# Calculated volume per atom and density of states near the Fermi level across crystals that contain barium

Using the unnamed code with r2SCAN, we calculated the volume per atom and density of states near the Fermi level of 12 crystals that contain barium, and the results are collected in the table.

| crystal | structure | volume per atom (Å³) | DOS within 0.2 eV of the Fermi level (states/eV per atom) |
|---|---|---|---|
| Ba3InO | Pm-3m | 33.35 | 0.94 |
| Ba2ScSnO6 | Fm-3m | 14.38 | 0.79 |
| Ba2ScZrO6 | Fm-3m | 14.77 | 0.70 |
| BaPb5 | P6/mmm | 33.35 | 0.46 |
| Ba2CeRuO6 | Fm-3m | 14.96 | 0.40 |
| BaAu5 | P6/mmm | 23.26 | 0.35 |
| BaPtSi3 | I4mm | 19.72 | 0.33 |
| BaTiSe3 | cubic perovskite | 25.82 | 0.30 |
| BaNbO3 | cubic perovskite | 13.79 | 0.25 |
| BaPbNCl | Pmm2 | 27.33 | 0.25 |
| BaTiS3 | cubic perovskite | 22.39 | 0.17 |
| BaTiSe3 | P4mm | 26.17 | 0.13 |

Between density of states near the Fermi level and volume per atom, the table shows no evident link. Of the entries, 5 contain oxygen. Their mean volume per atom is 18.25 Å³, against 25.43 Å³ for the remainder.